Data for crystals of space group P6_3/mmc: band gaps

The table below lists the band gaps of 10 crystals of space group P6_3/mmc, as I calculated them with r2SCAN in GPAW 26.7.0. I had relaxed the crystal structures with PBEsol before these calculations. The column with the mean atomic mass is taken from the formula, not from the calculations.

| crystal | band gap (eV) | mean atomic mass (u) |
|---|---|---|
| Sn | 0.00 | 118.71 |
| FeRu3 | 0.00 | 89.76 |
| Fe3Ge | 0.00 | 60.04 |
| SnO2 | 2.41 | 50.24 |
| BaMnO3 | 1.09 | 48.05 |
| CoSi | 0.00 | 43.51 |
| NiSi | 0.00 | 43.39 |
| AlAgO2 | 1.98 | 41.71 |
| GeO2 | 3.57 | 34.88 |
| SiO2 | 6.06 | 20.03 |

I find that a higher mean atomic mass usually goes with a smaller band gap here. The tendency does not hold for SnO2 and NiSi. The mean atomic mass of SnO2 is higher (50.24 u against 43.39 u), but its band gap (2.41 eV) is larger than that of NiSi (0.00 eV). I split the table into the 5 crystals that contain oxygen and the others. The mean band gap is 3.02 eV for the first group and 0.00 eV for the second.